The values in the following table are the work function and mean nearest-neighbour distance of 16 films that contain nitrogen. I obtained them from PBEsol calculations carried out in VASP.

\begin{tabular}{lrrrr}
\hline
crystal & crystal structure & film & work function (eV) & mean nearest-neighbour distance (Å) \\
\hline
WN(11-20) & WC type & 14.2 Å & 4.55 & 2.1453 \\
Ti2NCl(10-10) & P-3m1 & 7.9 Å & 4.64 & 2.1357 \\
Y2In3N5(110) & – & 8 Å, Y at the surface & 2.89 & 2.2573 \\
TiMoN(11-20) & P3m1 & 7.5 Å & 3.54 & 2.0097 \\
ScCu2IN2(11-20) & P-6m2 & 4.8 Å & 4.65 & 2.0369 \\
TaMoN2(11-20) & P3m1 & 7.7 Å & 4.01 & 1.9874 \\
InAg2IN2(100) & I-4m2 & 4.3 Å & 4.81 & 2.2296 \\
Sr2N(11-20) & R-3m & 3.8 Å & 1.86 & 2.3440 \\
HfTaN2(11-20) & P-6m2 & 4.5 Å & 4.01 & 2.0373 \\
Ta2NbN3(10-10) & P-62m & 13.5 Å & 4.68 & 2.0470 \\
VMoN2(10-10) & P-3m1 & 4.8 Å & 4.66 & 2.0102 \\
Zr2HfTiN2(010) & Amm2 & 3.8 Å & 3.59 & 2.1285 \\
TiAlN2(11-20) & P3m1 & 4.7 Å & 3.22 & 1.8581 \\
Hf3BCN(001) & – & 14 Å, B at the surface & 4.69 & 2.2476 \\
MgSiN2(10-10) & R-3m & 5.7 Å & 5.08 & 1.8842 \\
GaN(001) & rock salt & 10.6 Å & 4.74 & 2.0939 \\
\hline
\end{tabular}

The largest mean nearest-neighbour distance in the table belongs to Sr2N(11-20) (2.3440 Å), the smallest to TiAlN2(11-20) (1.8581 Å). The mean nearest-neighbour distance does not follow the work function in any clear way here.